### Table of effective electron mass and band gap for crystals that contain sulfur

This entry collects the effective electron mass and band gap of 10 crystals that contain sulfur. The values are results of TPSS calculations performed with Quantum ESPRESSO. These calculations start from structures that had been relaxed with PBEsol. The mean atomic mass is not a result of the calculations. It follows directly from the chemical formula.

```
crystal    structure  mean atomic mass (u)  electron mass (mₑ)  band gap (eV)
CdS         wurtzite                 72.23               0.144            1.4
Zn2CdHgS4         Cm                 71.50               0.129            1.1
KLaS2           R-3m                 60.53               0.662            2.8
Zn6CdHgS8       P3m1                 60.11               0.194            1.0
CsAlS2         Fd-3m                 56.00               0.357            2.4
MgZn6HgS8       P3m1                 54.60               0.218            1.3
ZnS         wurtzite                 48.72               0.188            2.5
MgS         wurtzite                 28.18               0.268            3.7
MgS        rock salt                 28.18               0.358            3.2
BeS         wurtzite                 20.54               0.408            3.8
```

Of the crystals in the table, KLaS2 has the largest effective electron mass, at 0.662 mₑ, and Zn2CdHgS4 the smallest, at 0.129 mₑ. Taken as a whole, the table shows a larger band gap for crystals whose effective electron mass is larger. The tendency does not hold for KLaS2 and MgS (wurtzite). With an effective electron mass of 0.662 mₑ, KLaS2 lies above MgS (wurtzite) at 0.268 mₑ, yet the band gap of KLaS2 is smaller, with 2.8 eV against 3.7 eV.